## Formation energies of crystals that contain rhenium

Below are the calculated formation energies of 13 crystals that contain rhenium. The calculations used rev-vdW-DF2 as implemented in Quantum ESPRESSO. The mean atomic mass is not a result of the calculations, but follows directly from the chemical formula.

```
crystal     structure  formation energy (eV/atom)  mean atomic mass (u)
ReSnTe4         P-6m2                        0.17                 135.9
Re2Te3S         P-3m1                        0.14                 131.2
Re2Te2SeS        P3m1                        0.03                 123.1
TaReTe4         P-6m2                       -0.03                 146.3
ReMo3Te8         Imm2                       -0.11                 124.6
Re2W2Te5S3         Pm                       -0.16                 122.9
TaReSe4         P-6m2                       -0.47                 113.8
ReMo3Te3S5         Pm                       -0.53                  84.8
ReMo3Se8         Imm2                       -0.54                  92.2
ReWS4            C2/m                       -0.69                  83.0
TaReS4          P-6m2                       -0.82                  82.6
ReMo3S8          Pmm2                       -0.89                  60.9
NbReWMoS8        Pmm2                       -0.93                  67.9
```

There is a general tendency for a higher mean atomic mass to go with a higher formation energy. A departure from this pattern is seen for TaReTe4 and Re2Te3S. Their mean atomic masses are 146.3 u and 131.2 u, so TaReTe4 has the higher mean atomic mass, but the formation energies are -0.03 eV/atom and 0.14 eV/atom, so the formation energy of TaReTe4 is lower. The formation energy ranges from -0.93 eV/atom for NbReWMoS8 to 0.17 eV/atom for ReSnTe4.